Listed below are 8 films that contain phosphorus together with their mean nearest-neighbour distance and surface energy. Each value comes from a calculation with MACE-MPA-0 in MACE.

| crystal | crystal structure | film | mean nearest-neighbour distance (Å) | surface energy (J/m²) |
|---|---|---|---|---|
| LaY3P4(100) | I4/mmm | 5.8 Å | 2.794 | 0.75 |
| In3AsP2(11-20) | P3m1 | 4.2 Å | 2.533 | 0.45 |
| EuZn2P2(11-20) | P-3m1 | 6.0 Å | 2.530 | 0.82 |
| TaNbP2(010) | Pmm2 | 5.0 Å | 2.477 | 2.42 |
| AlGaInP3(010) | Imm2 | 5.9 Å | 2.383 | 0.70 |
| YCoCuP2(100) | I-4m2 | 3.9 Å | 2.310 | 1.19 |
| CaGeBP(100) | P4/nmm | 6.0 Å | 2.202 | 0.63 |
| MnP4(010) | P-1 | 16.3 Å | 2.202 | 0.76 |

No consistent pattern links the mean nearest-neighbour distance to the surface energy here.